Here we have 16 crystals of space group I-4m2. Their formation energy, maximum zone-centre phonon frequency without LO shift and volume per atom were computed with PBEsol, using VASP 6.6.1.

\begin{tabular}{lrrr}
\hline
crystal & formation energy (eV/atom) & max. phonon at Γ, no LO shift (cm⁻¹) & volume per atom (Å³) \\
\hline
Si3GeSn2 & 0.13 & 366.8 & 25.0 \\
In2BAs2P & 0.11 & 535.5 & 21.9 \\
Hg5Se2S3 & -0.18 & 260.7 & 26.9 \\
NbAl2Ru & -0.35 & 361.7 & 15.0 \\
GaB2PN2 & -0.40 & 925.9 & 9.5 \\
MgHg4S5 & -0.42 & 344.1 & 24.9 \\
Al5As4P & -0.46 & 427.3 & 22.4 \\
Cd2PbS3 & -0.48 & 270.8 & 27.8 \\
WMoB2 & -0.50 & 660.9 & 10.2 \\
ScAlIn2N4 & -0.66 & 556.6 & 11.3 \\
PdPtSi & -0.72 & 335.1 & 15.2 \\
Mg5Te3Se2 & -0.96 & 298.2 & 30.3 \\
NbMnO4 & -2.27 & 604.3 & 11.9 \\
TiGeO4 & -2.43 & 743.5 & 11.1 \\
ZrGeO4 & -2.55 & 717.4 & 12.5 \\
HfGeO4 & -2.62 & 739.8 & 12.2 \\
\hline
\end{tabular}

For the maximum zone-centre phonon frequency without LO shift, the extremes are GaB2PN2 (925.9 cm⁻¹) and Hg5Se2S3 (260.7 cm⁻¹). The maximum zone-centre phonon frequency without LO shift and the volume per atom tend to move in opposite directions: where the maximum zone-centre phonon frequency without LO shift is higher, the volume per atom is mostly smaller. The tendency does not hold for Si3GeSn2 and PdPtSi. The maximum zone-centre phonon frequency without LO shift is 366.8 cm⁻¹ for Si3GeSn2 and 335.1 cm⁻¹ for PdPtSi, while the volume per atom is 25.0 Å³ and 15.2 Å³ respectively, so the volume per atom of Si3GeSn2 is larger. With maximum zone-centre phonon frequencies without LO shift of 366.8 cm⁻¹ and 361.7 cm⁻¹, Si3GeSn2 and NbAl2Ru are almost alike in this respect, yet their volumes per atom differ clearly (25.0 Å³ and 15.0 Å³). Taking the 3 crystals that contain sulfur on their own gives a mean maximum zone-centre phonon frequency without LO shift of 291.9 cm⁻¹, against 559.5 cm⁻¹ for the others. In the series TiGeO4 743.5 cm⁻¹, ZrGeO4 717.4 cm⁻¹, HfGeO4 739.8 cm⁻¹, only one element changes, moving down its group, but the maximum zone-centre phonon frequency without LO shift does not change in one direction throughout.